What you see in the table are the minimum direct gap and mean nearest-neighbour distance of 7 films with (11-20) faces, calculated with PBEsol using the unnamed code.

```json
[
  {"crystal": "Sr2Au2AsP(11-20)", "crystal structure": "P-6m2", "film": "8.8 Å", "minimum direct gap (eV)": 0.442, "mean nearest-neighbour distance (Å)": 2.6510},
  {"crystal": "GaInAs2(11-20)", "crystal structure": "P3m1", "film": "10.4 Å", "minimum direct gap (eV)": 0.955, "mean nearest-neighbour distance (Å)": 2.5006},
  {"crystal": "CdSnO3(11-20)", "crystal structure": "R3c", "film": "11.1 Å", "minimum direct gap (eV)": 0.744, "mean nearest-neighbour distance (Å)": 2.0627},
  {"crystal": "SrBiSbO6(11-20)", "crystal structure": "P312", "film": "5.4 Å", "minimum direct gap (eV)": 1.349, "mean nearest-neighbour distance (Å)": 2.0007},
  {"crystal": "HfSiC2(11-20)", "crystal structure": "R3m", "film": "8.2 Å", "minimum direct gap (eV)": 0.837, "mean nearest-neighbour distance (Å)": 1.9275},
  {"crystal": "Li2TaNbO6(11-20)", "crystal structure": "R-3", "film": "7.7 Å", "minimum direct gap (eV)": 2.815, "mean nearest-neighbour distance (Å)": 1.9185},
  {"crystal": "LiTaO3(11-20)", "crystal structure": "R3c", "film": "7.7 Å", "minimum direct gap (eV)": 3.136, "mean nearest-neighbour distance (Å)": 1.8990}
]
```

The minimum direct gap and the mean nearest-neighbour distance mostly pull in opposite directions here. Where the minimum direct gap is larger, the mean nearest-neighbour distance is usually smaller. Not every pair fits. For GaInAs2(11-20) the minimum direct gap is 0.955 eV and for CdSnO3(11-20) it is 0.744 eV, so GaInAs2(11-20) is ahead there. Its mean nearest-neighbour distance, however, is larger: 2.5006 Å for GaInAs2(11-20), 2.0627 Å for CdSnO3(11-20). The mean nearest-neighbour distance is largest for Sr2Au2AsP(11-20) (2.6510 Å) and smallest for LiTaO3(11-20) (1.8990 Å).